# Computed values for crystals of space group Cmmm that contain nickel: mean nearest-neighbour distance, transverse speed of sound, bulk modulus and minimum optical phonon frequency

Here we have 16 crystals of space group Cmmm that contain nickel. For each one the table gives the mean nearest-neighbour distance, transverse speed of sound, bulk modulus and minimum optical phonon frequency. These are calculated values, from PET-OMat-S runs in UPET 0.3.1.

```
crystal      mean nearest-neighbour distance (Å)  transverse speed of sound (km/s)  bulk modulus (GPa)  min. optical phonon at Γ (cm⁻¹)
Al6NiCu2Ru3                                2.559                              3.66               158.7                             66.8
CrNi5                                      2.460                              3.32               191.0                            177.3
Al2CoNi                                    2.481                              3.31               163.1                            145.6
Al8Ni5Cu2Rh                                2.517                              3.26               151.2                             57.6
Al8Ni5Cu2Ru                                2.514                              3.26               153.5                             46.2
Ca2NiH4                                    1.848                              3.18                41.6                           -275.6
Ta2NiO6                                    1.964                              3.16               182.6                             29.2
MnNi2Pt3Ru2                                2.647                              2.55               162.3                             73.5
Fe2CoNi                                    2.506                              2.53               153.7                            106.9
Zr2InCdNi                                  2.690                              2.39                95.2                             66.3
In3CoNi2                                   2.611                              2.39               102.9                             73.7
MnNi2Pd2Pt3                                2.701                              2.17               159.7                             58.8
Y2MgCdNi                                   2.838                              2.17                56.3                             62.2
AlIn3Ni2                                   2.566                              2.14                80.7                             70.2
Y2MgNiAg                                   2.815                              1.97                60.4                             61.4
LaIn2Ni                                    2.779                              1.90                68.6                             34.6
```

A rough rule holds in this set. A larger mean nearest-neighbour distance tends to come with a lower transverse speed of sound. Treat it as a tendency only. Not every pair follows the trend. For Al6NiCu2Ru3 the mean nearest-neighbour distance is 2.559 Å and the transverse speed of sound is 3.66 km/s. For Ta2NiO6 they are 1.964 Å and 3.16 km/s. So Al6NiCu2Ru3 has the larger mean nearest-neighbour distance, but its transverse speed of sound is higher. Which crystal has the largest mean nearest-neighbour distance? It is Y2MgCdNi, at 2.838 Å. The smallest belongs to Ca2NiH4, at 1.848 Å. The mean nearest-neighbour distance of Al8Ni5Cu2Ru is 2.514 Å. That of Fe2CoNi is 2.506 Å, almost the same. The transverse speed of sound values are 3.26 km/s and 2.53 km/s. These differ clearly.

A word on signs. The table lists imaginary phonon frequencies as negative values. Any such value tells us that this form of the structure is not stable.